**Volume per atom and minimum direct gap of crystals that contain scandium**

The table collects PBE results from the unnamed code for the volume per atom and minimum direct gap of 14 crystals that contain scandium.

```
crystal            volume per atom (Å³)  minimum direct gap (eV)
ScBiO3 (R3m)                       15.1                     3.46
Sc6AlN7 (C2/m)                     11.1                     0.76
Sc3InN4 (C2/m)                     11.9                     0.99
Sc2GeTe2S2 (Imm2)                  27.6                     0.90
ScGaInN3 (C2/c)                    11.5                     1.56
ScCoO3 (R-3c)                       9.6                     0.45
ScAlIn2N4 (P2/m)                   11.5                     1.21
YSc2GaN4 (I4/mmm)                  12.1                     0.56
Sc2GaBN4 (Pm)                      11.8                     1.81
ScGaN2 (P-4m2)                     13.2                     2.65
Sc3Al2N5 (C2/m)                    10.4                     1.56
ScPb2SbO6 (Fm-3m)                  13.7                     2.68
ScAl3O6 (R3)                        9.5                     5.20
La2Y2Sc2O9 (P3m1)                  13.9                     2.98
```

The minimum direct gap ranges from 0.45 eV for ScCoO3 to 5.20 eV for ScAl3O6. We find no clear connection between the minimum direct gap and the volume per atom of these crystals. Separating the 5 crystals that contain oxygen from the rest gives mean values of minimum direct gap of 2.95 eV and 1.33 eV, respectively.